**Calculated distance to the site's neighbours and maximum gap near the Fermi level for point defects in crystals that contain silicon**

For 8 point defects in crystals that contain silicon, distance to the site's neighbours and maximum gap near the Fermi level were calculated with PBEsol, using GPAW. The results are collected below.

| crystal | crystal structure | defect | mean distance to neighbours (Å) | max. gap near the Fermi level (eV) |
|---|---|---|---|---|
| ZnHgSiSe4 | I-4 | Bi-doped, cell of 35 atoms | 2.73 | 0.867 |
| Si3Ge | P-4m2 | Bi-doped, cell of 32 atoms | 2.67 | 0.270 |
| Si5Ge3 | Pmm2 | Sb-doped, +1.5% biaxial strain in the (001) plane, cell of 32 atoms | 2.58 | 0.246 |
| ZrSiC2 | R3m | Hf-doped, cell of 28 atoms | 2.13 | 1.112 |
| HfSiC2 | R3m | Al-doped, cell of 28 atoms | 2.11 | 1.277 |
| Si13Ge | Cm | B-doped, cell of 28 atoms | 2.06 | 0.293 |
| Si5SnC6 | Cm | 8.33% B | 2.01 | 1.564 |
| SiGeN2O | Cm | 16.7% Al | 1.82 | 3.186 |

SiGeN2O with 16.7% Al and Sb-doped Si5Ge3 mark the two ends of the range in maximum gap near the Fermi level, with 3.186 eV and 0.246 eV. A larger distance to the site's neighbours tends to come with a smaller maximum gap near the Fermi level. Compare Bi-doped ZnHgSiSe4 and Sb-doped Si5Ge3. With 2.73 Å, the distance to the site's neighbours of Bi-doped ZnHgSiSe4 is larger than the 2.58 Å of Sb-doped Si5Ge3, yet its maximum gap near the Fermi level, 0.867 eV, is larger than 0.246 eV.